The mean nearest-neighbour distance, electron affinity, effective hole mass and layer spacing of sheets that contain iodine from calculation

The table lists the mean nearest-neighbour distance, electron affinity, effective hole mass and layer spacing of 8 sheets that contain iodine, calculated with PBE+D3(BJ) in GPAW 26.7.0.

\begin{tabular}{lrrrrr}
\hline
crystal & form & mean nearest-neighbour distance (Å) & electron affinity (eV) & hole mass (mₑ) & layer spacing (Å) \\
\hline
InTeI & 2 layers & 2.7708 & 4.16 & 3.01 & 7.11 \\
CdI2 & 4 layers & 2.9985 & 3.97 & 0.60 & 6.87 \\
PbI2 & 3 layers & 3.2398 & 3.84 & 6.00 & 6.99 \\
AuI & 3 layers & 2.6646 & 3.43 & 0.39 & 6.99 \\
Ga2Te2ICl & 4 layers & 2.4847 & 4.13 & 0.44 & 7.58 \\
MgI2 & 2 layers & 2.9152 & 2.72 & 0.67 & 6.85 \\
SbAsI6 & 2 layers & 2.8956 & 3.96 & 1.09 & 6.76 \\
CuI & 5 layers & 2.6602 & 3.00 & 0.45 & 6.28 \\
\hline
\end{tabular}

Ordered by mean nearest-neighbour distance, the crystals fall roughly into the same order of effective hole mass. The trend does not hold for CdI2 relative to InTeI. The mean nearest-neighbour distance is larger for CdI2 (2.9985 Å) than for InTeI (2.7708 Å), while the effective hole mass is smaller for CdI2 (0.60 mₑ) than for InTeI (3.01 mₑ).